# Crystals that contain germanium and their calculated minimum optical phonon frequency, maximum zone-centre phonon frequency without LO shift and mean nearest-neighbour distance

The table lists the minimum optical phonon frequency, maximum zone-centre phonon frequency without LO shift and mean nearest-neighbour distance of 15 crystals that contain germanium, calculated with MACE-MPA-0 in MACE.

```
crystal    structure  min. optical phonon at Γ (cm⁻¹)  max. phonon at Γ, no LO shift (cm⁻¹)  mean nearest-neighbour distance (Å)
Si3GePb2        F222                              -66                                 337.6                                2.711
RbLaGe2O6     P4/mmm                              111                                 625.8                                2.090
MgCd2GeO4       P3m1                               32                                 504.4                                2.051
Si5Ge5Pb2         Pm                               43                                 368.8                                2.454
MgGeO2          Amm2                             -230                                 519.0                                2.086
BaSrGe2O6     P4/mmm                              118                                 617.1                                2.104
Ni2HgGe      Heusler                              102                                 148.5                                2.662
ZrSi2GeO8         P3                              -36                                1066.4                                1.669
TaAlGe2O6     P4/mmm                             -254                                 753.1                                2.037
GePbB2C         Ima2                              -49                                 969.9                                1.864
Ga2SiGeO7         Cm                              -35                                1000.7                                1.730
VAlMoGe3          Cm                               83                                 306.1                                2.665
GeSnTe2           Cm                               67                                 151.8                                2.915
Ni2AuGe      Heusler                              124                                 166.4                                2.600
GeSiC2         P-4m2                              256                                 732.6                                1.935
```

Among the crystals listed, GeSnTe2 has the largest mean nearest-neighbour distance (2.915 Å) and ZrSi2GeO8 the smallest (1.669 Å). Mean nearest-neighbour distance and maximum zone-centre phonon frequency without LO shift broadly run against each other in this set, with a larger mean nearest-neighbour distance usually matched by a lower maximum zone-centre phonon frequency without LO shift. The tendency does not hold for Si3GePb2 compared with Ni2HgGe. Although the mean nearest-neighbour distance of Si3GePb2 is larger, 2.711 Å as opposed to 2.662 Å, its maximum zone-centre phonon frequency without LO shift of 337.6 cm⁻¹ is higher than the 148.5 cm⁻¹ of Ni2HgGe. A further exception concerns RbLaGe2O6 and MgCd2GeO4. RbLaGe2O6 has the larger mean nearest-neighbour distance (2.090 Å against 2.051 Å), yet its maximum zone-centre phonon frequency without LO shift (625.8 cm⁻¹) is higher than that of MgCd2GeO4 (504.4 cm⁻¹). Where the table lists a phonon frequency below zero, the value should be read as imaginary. Such a frequency means the structure is unstable in this form. Whether all of these crystals can be made is not addressed by calculations of this type, and some of them are purely hypothetical.